Using SevenNet 0.13.0 with SevenNet-l3i5, we computed mean nearest-neighbour distance, formation energy and density for 12 crystals that contain selenium. The values follow. Mean atomic masses come directly from the formulas, not from the calculations.

| crystal | structure | mean atomic mass (u) | mean nearest-neighbour distance (Å) | formation energy (eV/atom) | density (g/cm³) |
|---|---|---|---|---|---|
| CuSe | rock salt | 71.3 | 2.5632 | −0.06 | 7.0 |
| ZnCd5SeS5 | P2 | 72.2 | 2.4994 | −0.66 | 4.7 |
| GeSe2 | Fdd2 | 76.9 | 2.3979 | −0.28 | 3.7 |
| GaMo4Se8 | F-43m | 83.5 | 2.4690 | −0.60 | 6.6 |
| InAgSe | P4/mmm | 100.6 | 2.8359 | 0.06 | 5.5 |
| BaSn2PbSe6 | P4/mmm | 105.6 | 2.8419 | −0.51 | 6.0 |
| CsRbLu2Se4 | P-1 | 110.5 | 3.0109 | −1.71 | 5.9 |
| NbPtTe2Se2 | P2/m | 116.9 | 2.6364 | −0.45 | 7.3 |
| HgCdSe2 | R3m | 117.7 | 2.6991 | −0.42 | 6.4 |
| SnPb5Se2S4 | C2/m | 120.1 | 2.9989 | −0.52 | 7.2 |
| Pb2SeS | P4/nmm | 131.4 | 3.0020 | −0.55 | 7.6 |
| ZnHgPb6Se8 | P2/m | 133.8 | 2.7910 | −0.48 | 7.5 |

Broadly, a crystal with a higher density also has a higher mean atomic mass. Compared with InAgSe, CuSe has a higher density (7.0 g/cm³, 5.5 g/cm³) and still a lower mean atomic mass (71.3 u, 100.6 u). InAgSe has the heavier atoms, yet it is less dense than CuSe. This is because each atom takes up more room (30.17 Å³ against 16.84 Å³). For the 4 entries that contain lead, the mean density comes to 7.1 g/cm³, compared with 5.9 g/cm³ for the rest.